For 17 crystals that contain indium, we calculated the longitudinal speed of sound, estimated Vickers hardness and Debye temperature with PET-MAD-S 1.6, using UPET. The results are collected in the following table. No calculation is involved in the mean atomic mass. It is fixed by the formula.

\begin{tabular}{lrrrr}
\hline
crystal & longitudinal speed of sound (km/s) & estimated Vickers hardness (GPa) & elastic Debye temperature (K) & mean atomic mass (u) \\
\hline
GaIn6Sb7 (R3m) & 3.61 & 3 & 202 & 115.1 \\
In4Sb3P (Pmm2) & 3.74 & 3 & 210 & 106.9 \\
GaIn4Sb5 (Imm2) & 3.62 & 3 & 206 & 113.8 \\
GaInSb2 (Ima2) & 3.69 & 4 & 216 & 107.0 \\
Ga3In3Sb5As (Cm) & 3.78 & 4 & 223 & 103.1 \\
Ga2In2Sb3P (Fmm2) & 3.97 & 4 & 239 & 95.7 \\
AlIn5SbAs3P2 (P1) & 4.34 & 4 & 258 & 84.1 \\
GaInSbAs (Pmm2) & 4.00 & 4 & 244 & 95.3 \\
Al2GaInSb2As2 (Pmm2) & 4.44 & 4 & 273 & 79.0 \\
Al2In2As3P (Pm) & 4.91 & 5 & 313 & 67.4 \\
Al4In2As5P (Pm) & 5.12 & 5 & 328 & 61.9 \\
Ga3InAs4 (P-43m) & 4.49 & 5 & 296 & 78.0 \\
Al5InSbAs3P2 (P1) & 5.48 & 5 & 355 & 54.9 \\
Al3GaIn2P6 (P31m) & 6.05 & 6 & 401 & 47.2 \\
In4PN3 (P-43m) & 5.22 & 7 & 337 & 66.5 \\
AlInBP3 (Cm) & 6.77 & 9 & 491 & 40.9 \\
Al4GaInN6 (Pm) & 8.61 & 17 & 724 & 31.4 \\
\hline
\end{tabular}

Crystals with a higher longitudinal speed of sound mostly have a higher Debye temperature as well. An exception: In4Sb3P has a longitudinal speed of sound of 3.74 km/s and GaInSb2 one of 3.69 km/s, so the longitudinal speed of sound of In4Sb3P is higher. Even so, the Debye temperature of In4Sb3P (210 K) is lower than that of GaInSb2 (216 K). The Debye temperature is highest for Al4GaInN6 (724 K) and lowest for GaIn6Sb7 (202 K).